Electron affinity and band gap of films with (110) faces

Calculated values of electron affinity and band gap are given for 16 films with (110) faces. The calculations used r2SCAN in GPAW 26.7.0. Each structure had first been relaxed with PBE.

\begin{tabular}{lrrrr}
\hline
crystal & crystal structure & film & electron affinity (eV) & band gap (eV) \\
\hline
CsH(110) & CsCl type & 16.3 Å & 0.37 & 2.62 \\
CsI(110) & rock salt & 16.7 Å & 1.31 & 4.07 \\
NaCl(110) & rock salt & 10.0 Å & 1.50 & 5.04 \\
ScAl2GaN4(110) & P4mm & 4.3 Å & 2.91 & 1.41 \\
SiC(110) & zinc blende & 20.1 Å, H-capped & 3.32 & 1.93 \\
SiGeSn2(110) & C2/m & 6.1 Å, H-capped & 3.44 & 1.87 \\
GaCuTe2(110) & I-42d & 8.6 Å & 3.87 & 1.08 \\
CdTe(110) & zinc blende & 11.7 Å & 3.87 & 1.67 \\
GaAs(110) & zinc blende & 16.3 Å & 4.06 & 1.13 \\
AlCuTe2(110) & I-42d & 10.8 Å & 4.06 & 1.17 \\
GaCuSe2(110) & I-42d & 8.0 Å & 4.08 & 1.24 \\
BeS(110) & zinc blende & 5.2 Å & 4.10 & 2.69 \\
GaP(110) & zinc blende & 9.7 Å & 4.29 & 1.32 \\
AlAs(110) & zinc blende & 18.2 Å & 4.32 & 1.30 \\
InP(110) & zinc blende & 6.3 Å & 4.49 & 0.94 \\
BP(110) & – & 10 Å, P at the surface & 5.03 & 0.76 \\
\hline
\end{tabular}

On the whole, the electron affinity falls as the band gap rises. BeS(110) and ScAl2GaN4(110) run against this: BeS(110) has the larger band gap (2.69 eV against 1.41 eV), yet its electron affinity is larger, 4.10 eV against 2.91 eV.

GaP(110) and GaCuTe2(110) also run against the tendency. The band gap of GaP(110) is larger (1.32 eV versus 1.08 eV), but its electron affinity is larger than that of GaCuTe2(110) (4.29 eV versus 3.87 eV). The electron affinity of BP(110) is the largest in the table, at 5.03 eV, and that of CsH(110) the smallest, at 0.37 eV.